**Crystals with the fluorite structure and their computed lattice parameter a, formation energy and band gap**

We computed lattice parameter a, formation energy and band gap with MS2 in VASP for 7 crystals with the fluorite structure, and the table gives the results.

```
crystal  a (Å)  formation energy (eV/atom)  band gap (eV)
PtSn2     6.43                       −0.54           0.00
SnO2      5.06                       −1.68           0.53
SrH2      5.86                       −0.65           1.32
TiO2      4.81                       −3.03           1.62
ZrO2      5.09                       −3.61           3.68
HfO2      5.02                       −3.65           4.00
SrCl2     7.00                       −2.65           5.99
```

As a rule, crystals with a larger band gap here have a lower formation energy, though not every pair follows it. Look at SrCl2 and ZrO2 to see that the rule is not strict: SrCl2 has a larger band gap (5.99 eV against 3.68 eV), but a higher formation energy (−2.65 eV/atom against −3.61 eV/atom).

Looking at the band gap, SrCl2 sits at the top with 5.99 eV, while PtSn2 is at the bottom with 0.00 eV. Here the band gap increases step by step as one element moves down its group: TiO2 1.62 eV, ZrO2 3.68 eV, HfO2 4.00 eV.